Work function and density of states near the Fermi level in a set of sheets that contain tantalum

This table reports calculated work function and density of states near the Fermi level for 6 sheets that contain tantalum. The calculations were made with r2SCAN in GPAW. Before these calculations, I relaxed the crystal structures with PBEsol.

| crystal | work function (eV) | DOS within 0.2 eV of the Fermi level (states/eV per atom) |
|---|---|---|
| TiTaTe2S2 | 4.752 | 0.5 |
| TaWTe4 | 4.973 | 0.6 |
| TaNbSe2S2 | 5.081 | 0.5 |
| TaSnSe2S2 | 5.284 | 0.4 |
| LiTa2S4 | 5.887 | 0.3 |
| TaWS4 | 5.974 | 0.4 |

The table shows a general trend of lower densities of states near the Fermi level in crystals with larger work functions. TaWTe4 does not fit this tendency: its work function is larger than that of TiTaTe2S2 (4.973 eV against 4.752 eV), yet its density of states near the Fermi level is higher (0.6 states/eV per atom against 0.5 states/eV per atom). The work function is largest for TaWS4 and smallest for TiTaTe2S2, with values of 5.974 eV and 4.752 eV.